The table lists the lattice parameter a, longitudinal speed of sound and Debye temperature of 13 crystals of space group R32. All values were calculated with MACE-MPA-0+D3(BJ) in MACE.

| crystal | a (Å) | longitudinal speed of sound (km/s) | elastic Debye temperature (K) |
|---|---|---|---|
| ScAl5N6 | 5.7816 | 10.0 | 837.1 |
| MgGeO3 | 5.0334 | 7.9 | 692.8 |
| ScGaO3 | 5.1606 | 7.6 | 600.4 |
| AlInO3 | 5.1992 | 7.3 | 588.3 |
| ScInO3 | 5.4263 | 6.8 | 510.2 |
| YAlS3 | 6.4461 | 6.3 | 382.8 |
| YInO3 | 5.6630 | 6.1 | 423.0 |
| MgHfO3 | 5.2819 | 6.0 | 482.4 |
| AlInS3 | 6.3140 | 5.8 | 351.0 |
| SrTi2B2O7 | 4.9909 | 5.8 | 292.1 |
| LuYO3 | 5.6941 | 5.7 | 422.9 |
| CdSnO3 | 5.5986 | 5.5 | 373.5 |
| AlInSe3 | 6.6726 | 4.2 | 227.6 |

The longitudinal speed of sound and the Debye temperature tend to rise together. There may be exceptions. The tendency does not hold for YAlS3 and MgHfO3. The longitudinal speed of sound of YAlS3 is 6.3 km/s, that of MgHfO3 is 6.0 km/s. The Debye temperature of YAlS3 is 382.8 K, that of MgHfO3 is 482.4 K, so it is lower for YAlS3.

SrTi2B2O7 and CdSnO3 are another exception. SrTi2B2O7 has the higher longitudinal speed of sound, with 5.8 km/s against 5.5 km/s. Yet its Debye temperature of 292.1 K is lower than that of CdSnO3, which is 373.5 K. The highest Debye temperature in the table belongs to ScAl5N6, at 837.1 K. The lowest belongs to AlInSe3, at 227.6 K. In AlInO3 588.3 K, AlInS3 351.0 K, AlInSe3 227.6 K, one element moves down its group. The Debye temperature decreases every time. 3 crystals in the table contain scandium. Their mean Debye temperature is 649.2 K. The mean for the others is 423.6 K.